### Calculated Young's modulus, elastic constant C11, elastic constant C13 and elastic constant C12 for crystals of two elements

The table lists Young's modulus, elastic constant C11, elastic constant C13 and elastic constant C12 for 10 crystals of two elements. All values are calculated with r2SCAN+D3(BJ) in the unnamed plane-wave code.

| crystal | Young's modulus (GPa) | C11 (GPa) | C13 (GPa) | C12 (GPa) |
|---|---|---|---|---|
| PdSe2 (CdI2 type) | 63.6 | 147.9 | 38.75 | 58.5 |
| NiSe2 (P6_3mc) | 59.8 | 160.2 | 28.48 | 63.5 |
| SnTe2 (P4_2/nmc) | 25.2 | 63.3 | 16.75 | 9.6 |
| HgS (P3_221) | 34.5 | 38.1 | 15.78 | 9.6 |
| SiS2 (P4_2/nmc) | 56.5 | 190.9 | 9.89 | -8.8 |
| CdI2 (P4_2/nmc) | 14.7 | 31.5 | 9.33 | 3.4 |
| NbS2 (P6_3/mmc) | 64.7 | 183.1 | 9.10 | 71.6 |
| TaSe2 (P6_3/mmc) | 68.0 | 169.1 | 6.76 | 56.3 |
| Se2C (rutile) | 5.6 | 6.3 | 5.50 | 3.9 |
| CS2 (rutile) | 5.5 | 6.0 | 4.82 | 4.8 |

TaSe2 has the highest Young's modulus (68.0 GPa), and CS2 has the lowest Young's modulus (5.5 GPa). Young's modulus and elastic constant C11 tend to rise together in this table. Against the trend, PdSe2 has a higher Young's modulus than SiS2, 63.6 GPa against 56.5 GPa, while its elastic constant C11 of 147.9 GPa is lower than the 190.9 GPa of SiS2.